Using VASP at the PBEsol level, we obtain the maximum zone-centre phonon frequency without LO shift and formation energy of 9 crystals that contain magnesium, listed in the table.

| crystal | max. phonon at Γ, no LO shift (cm⁻¹) | formation energy (eV/atom) |
|---|---|---|
| MgZn2HgS4 (P3m1) | 380.7 | -0.77 |
| CaMg2ZnCd2Se6 (Cm) | 296.5 | -0.96 |
| MgCd3Se2S2 (Cmm2) | 326.8 | -0.76 |
| MgZnTe2O8 (P2) | 779.7 | -1.47 |
| Mg2Hg2SeS3 (P3m1) | 343.2 | -0.77 |
| MgSb2 (I4/mcm) | 270.1 | -0.06 |
| Mg6WSO12 (R-3) | 854.1 | -2.37 |
| Mg4CdHgAs4 (Pm) | 274.7 | -0.39 |
| CsMgCl3 (P6_3/mmc) | 381.6 | -2.03 |

The formation energy spans from -2.37 eV/atom for Mg6WSO12 to -0.06 eV/atom for MgSb2. In most cases a higher maximum zone-centre phonon frequency without LO shift comes with a lower formation energy. A comparison of MgZn2HgS4 and CaMg2ZnCd2Se6 runs against this tendency. MgZn2HgS4 has the higher maximum zone-centre phonon frequency without LO shift of the two (380.7 cm⁻¹ against 296.5 cm⁻¹), while its formation energy (-0.77 eV/atom) is higher than that of CaMg2ZnCd2Se6 (-0.96 eV/atom). The maximum zone-centre phonon frequency without LO shift barely separates MgZn2HgS4 (380.7 cm⁻¹) from CsMgCl3 (381.6 cm⁻¹), while the formation energy does: -0.77 eV/atom against -2.03 eV/atom.